Calculated mean nearest-neighbour distance and band gap for crystals that contain oxygen

For each of 9 crystals that contain oxygen, the mean nearest-neighbour distance and band gap were calculated with r2SCAN in VASP and entered in the table below.

| crystal | structure | mean nearest-neighbour distance (Å) | band gap (eV) |
|---|---|---|---|
| La4Ni3O8 | I4/mmm | 2.143 | 0.00 |
| Sr2ScNbO6 | I4/m | 2.123 | 3.51 |
| WPbO4 | P2_13 | 1.880 | 4.86 |
| HfGa4Si2GeO14 | Cm | 1.743 | 3.59 |
| Ba3Ti2PbO9 | Cmmm | 2.155 | 1.72 |
| Ba2SrTi3O9 | Cmmm | 2.142 | 2.20 |
| SiO2 | C222_1 | 1.607 | 6.33 |
| VPbNO2 | P4/mmm | 2.089 | 0.00 |
| Ti2SiSnO8 | Pmmm | 1.902 | 1.73 |

A mean band gap of 3.88 eV is found for the 3 crystals that contain silicon, and of 2.05 eV for the rest. The band gap and the mean nearest-neighbour distance broadly run against each other: crystals whose band gap is larger mostly have a smaller mean nearest-neighbour distance. Sr2ScNbO6 and Ti2SiSnO8 do not fit the pattern. With 3.51 eV, Sr2ScNbO6 has a larger band gap than Ti2SiSnO8 with 1.73 eV, yet the mean nearest-neighbour distance of Sr2ScNbO6 (2.123 Å) is larger than that of Ti2SiSnO8 (1.902 Å).